**Volume per atom and maximum atomic spin moment for a set of crystals of space group Pmm2**

Set out below are the volume per atom and maximum atomic spin moment of 6 crystals of space group Pmm2. Every value was calculated with VASP, using r2SCAN.

```
crystal	volume per atom (Å³)	max. spin moment of an atom (μB)
In2CoAu4Sn	19.74	2.1
Ni6PdPt	11.85	0.9
CoNiCu2	11.05	2.0
Co2NiCu	10.89	1.9
Hf2TiMoO8	10.43	1.7
TiWSi2O8	9.33	0.5
```

- A larger maximum atomic spin moment tends to accompany a larger volume per atom in this table.
- Compare Co2NiCu with Ni6PdPt. With 1.9 μB against 0.9 μB, Co2NiCu has a larger maximum atomic spin moment, yet its volume per atom of 10.89 Å³ is smaller than the 11.85 Å³ of Ni6PdPt.
- The 3 crystals that contain cobalt have a mean maximum atomic spin moment of 2.0 μB, the remainder one of 1.0 μB.
- No crystal in the table exceeds In2CoAu4Sn in maximum atomic spin moment (2.1 μB), and none falls below TiWSi2O8 (0.5 μB).